Crystals with the half-Heusler structure: mean nearest-neighbour distance and band gap from calculation

We calculated the mean nearest-neighbour distance and band gap of 10 crystals with the half-Heusler structure using r2SCAN+rVV10 as implemented in the unnamed code. The table below collects the values.

| crystal | mean nearest-neighbour distance (Å) | band gap (eV) |
|---|---|---|
| ScAuSn | 2.7883 | 0.22 |
| YNiBi | 2.7804 | 0.30 |
| InNiSb | 2.6800 | 0.00 |
| MgNiSb | 2.6037 | 0.00 |
| NbFeSb | 2.5583 | 0.75 |
| ZrNiGe | 2.5288 | 0.82 |
| TiCoSb | 2.5270 | 1.21 |
| HfNiGe | 2.5118 | 0.72 |
| TiNiGe | 2.4263 | 0.75 |
| TiCoAs | 2.4039 | 1.48 |

Crystals with a larger band gap mostly had a smaller mean nearest-neighbour distance. The tendency did not hold for YNiBi and MgNiSb. Although YNiBi had the larger band gap, 0.30 eV against 0.00 eV, its mean nearest-neighbour distance was larger (2.7804 Å against 2.6037 Å). The series TiNiGe 0.75 eV, ZrNiGe 0.82 eV, HfNiGe 0.72 eV replaced one element by the next one down its group, but the band gap did not change in one direction only.